I computed the density of states near the Fermi level, formation energy and density of 9 crystals of space group P2/m at the optB88-vdW level with CP2K 2026.2, and the table below summarizes the values.

| crystal | DOS within 0.2 eV of the Fermi level (states/eV per atom) | formation energy (eV/atom) | density (g/cm³) |
|---|---|---|---|
| TaPtTe4 | 0.621 | −0.21 | 8.39 |
| TaPtSe4 | 0.557 | −0.50 | 8.10 |
| PtMoTe4 | 0.705 | −0.08 | 8.07 |
| PdMoTe4 | 0.779 | −0.07 | 7.25 |
| TaPtS4 | 0.581 | −0.81 | 6.89 |
| HfSnTe4 | 0.486 | −0.46 | 6.63 |
| MoSnTe4 | 0.672 | −0.05 | 6.55 |
| ZrWS4 | 0.587 | −1.22 | 5.54 |
| TaSnS4 | 0.394 | −0.88 | 5.27 |

Crystals with a higher density of states near the Fermi level tend to have a higher formation energy as well, although the trend is not without exceptions. This does not hold for ZrWS4 and HfSnTe4. Although the density of states near the Fermi level of ZrWS4 is higher (0.587 states/eV per atom compared with 0.486 states/eV per atom), its formation energy of −1.22 eV/atom is lower than the −0.46 eV/atom of HfSnTe4. For the series TaPtS4 −0.81 eV/atom, TaPtSe4 −0.50 eV/atom, TaPtTe4 −0.21 eV/atom, in which a single element moves down its group, I find a formation energy that increases at each step.